**Calculated volume per atom, band gap, effective hole mass and effective electron mass for crystals of two elements**

Quantum ESPRESSO calculations with rev-vdW-DF2 gave the volume per atom, band gap, effective hole mass and effective electron mass of the 8 crystals of two elements set out in the table.

| crystal | structure | volume per atom (Å³) | band gap (eV) | hole mass (mₑ) | electron mass (mₑ) |
|---|---|---|---|---|---|
| Na2S | rutile | 27.60 | 1.78 | 0.99 | 0.3 |
| BeCl2 | Ibam | 21.85 | 6.34 | 2.90 | 0.6 |
| SiS2 | CdI2 type | 18.31 | 1.32 | 0.51 | 0.4 |
| Y2Se3 | Pnma | 24.24 | 0.36 | 0.47 | 0.4 |
| HgBr | I4/mmm | 30.78 | 1.71 | 0.75 | 0.3 |
| Li2S | rutile | 18.12 | 2.69 | 0.85 | 0.5 |
| Ge2O3 | R-3 | 13.69 | 3.01 | 0.90 | 1.4 |
| GeF2 | P2_12_12_1 | 15.78 | 4.12 | 2.44 | 1.2 |

Of the crystals listed, HgBr has the largest volume per atom, at 30.78 Å³, whilst Ge2O3 has the smallest, at 13.69 Å³. Volume per atom and effective electron mass broadly run against each other here: a larger volume per atom usually comes with a smaller effective electron mass. BeCl2 goes against this: its volume per atom is larger than that of SiS2 (21.85 Å³ against 18.31 Å³), yet its effective electron mass is larger (0.6 mₑ against 0.4 mₑ).